For 12 crystals that contain oxygen, the Debye temperature and longitudinal speed of sound were calculated with SevenNet-l3i5 using SevenNet 0.13.0, and the results are collected in the table below.

```
crystal,structure,elastic Debye temperature (K),longitudinal speed of sound (km/s)
La3InO,Pm-3m,181.0,3.6
Sr2PtSeO6,C2/m,268.8,3.9
Rb3KTa4O12,Cm,272.4,4.1
GeCO4,Cc,448.3,5.0
Mg2ZnCd3O6,P2/m,380.6,5.3
BaNbO3,P6_3/mmc,408.1,5.8
YGaO3,R3c,474.5,6.0
LuNbO4,P2_1,462.5,6.0
LaYHf2O7,Imma,470.4,6.1
MgTiSnO5,Cmc2_1,523.5,7.0
YAl3O6,C2/m,639.9,7.9
Zr2NbSiO8,Cmmm,630.0,8.1
```

- Taken as a whole, the table suggests that a higher Debye temperature usually accompanies a higher longitudinal speed of sound.
- One departure from the trend involves Mg2ZnCd3O6 and GeCO4. The longitudinal speed of sound is 5.3 km/s for Mg2ZnCd3O6 and 5.0 km/s for GeCO4, whereas the Debye temperature is 380.6 K and 448.3 K respectively, so the Debye temperature of Mg2ZnCd3O6 is lower despite its higher longitudinal speed of sound.
- In terms of longitudinal speed of sound, Zr2NbSiO8 (8.1 km/s) and La3InO (3.6 km/s) mark the two ends of the range.